### Calculated maximum gap near the Fermi level, change in volume per atom and distance to the site's neighbours for point defects in crystals that contain gallium

This table covers 10 point defects in crystals that contain gallium. For each, the maximum gap near the Fermi level, change in volume per atom and distance to the site's neighbours were computed with PBEsol. VASP 6.6.1 was used.

| crystal | crystal structure | defect | max. gap near the Fermi level (eV) | change in volume (%) | mean distance to neighbours (Å) |
|---|---|---|---|---|---|
| Al2GaInN4 | P-42m | Ge-doped, cell of 32 atoms | 1.9 | -1.4 | 1.897 |
| GaInO3 | R-3 | 12.5% Si | 1.6 | -0.2 | 1.840 |
| Al2Ga3InN6 | P-4m2 | Cd-doped, cell of 48 atoms | 1.3 | 0.1 | 2.190 |
| GaCuPCl | I2_12_12_1 | 12.5% Zn | 0.5 | 1.1 | 2.295 |
| AlGa5P6 | P3m1 | In-doped, cell of 36 atoms | 1.3 | 1.3 | 2.507 |
| ScAlGa2O6 | R3 | 16.7% N | 2.7 | 2.4 | 2.039 |
| Al5GaN6 | P3m1 | Se-doped, cell of 48 atoms | 1.3 | 3.4 | 2.295 |
| GaAlP2 | P3m1 | 16.7% Se | 0.7 | 3.6 | 2.481 |
| Ga4InN5 | I-4 | Se-doped, cell of 30 atoms | 0.9 | 6.0 | 2.379 |
| Ga4SnO8 | C2/m | 12.5% Cl | 0.5 | 7.4 | 2.743 |

On the whole, the distance to the site's neighbours is smaller in crystals whose maximum gap near the Fermi level is larger. The trend is not without exceptions. In-doped AlGa5P6 is an exception. Its maximum gap near the Fermi level is larger than that of GaCuPCl with 12.5% Zn (1.3 eV against 0.5 eV). Yet its distance to the site's neighbours, 2.507 Å, is larger than that of GaCuPCl with 12.5% Zn, 2.295 Å.

The same kind of deviation is also seen when ScAlGa2O6 with 16.7% N is compared with GaInO3 with 12.5% Si. A larger maximum gap near the Fermi level is computed for ScAlGa2O6 with 16.7% N (2.7 eV against 1.6 eV). Even so, a larger distance to the site's neighbours is computed for ScAlGa2O6 with 16.7% N (2.039 Å) than for GaInO3 with 12.5% Si (1.840 Å). A mean maximum gap near the Fermi level of 1.5 eV is obtained for the 6 crystals that contain aluminium. The remaining crystals give 0.9 eV.